The table covers 6 crystals with the rock-salt structure that contain sulfur. Its columns give the mean nearest-neighbour distance and elastic constant C44. Every value comes from a calculation with PBEsol in SIESTA.

```
crystal  mean nearest-neighbour distance (Å)  C44 (GPa)
ZnS                                    2.507         54
ScS                                    2.577         36
HgS                                    2.729         24
YS                                     2.733         26
SnS                                    2.883         20
BaS                                    3.178         19
```

BaS has the largest mean nearest-neighbour distance in the table, at 3.178 Å. ZnS has the smallest, at 2.507 Å. The elastic constant C44 tends to fall as the mean nearest-neighbour distance rises. It is mostly lower where the mean nearest-neighbour distance is larger. YS is an exception. Its mean nearest-neighbour distance is larger than that of HgS, 2.733 Å against 2.729 Å. Yet its elastic constant C44 is higher, 26 GPa against 24 GPa.